### Crystals with the diamond structure and their lattice parameter a and density

We calculated the lattice parameter a and density of 9 crystals with the diamond structure at the PBEsol level with the unnamed plane-wave code. The values are listed in the table below.

```
crystal  a (Å)  density (g/cm³)
Si        5.43              2.3
Y         6.82              3.7
Sn        6.54              5.6
Sc        6.26              2.4
Ag        6.04              6.5
Re        5.59             14.1
Mn        4.88              6.3
C         3.55              3.5
Pd        5.68              7.7
```

Across the table, the lattice parameter a is largest for Y (6.82 Å) and smallest for C (3.55 Å). Within this set, the density shows no systematic dependence on the lattice parameter a.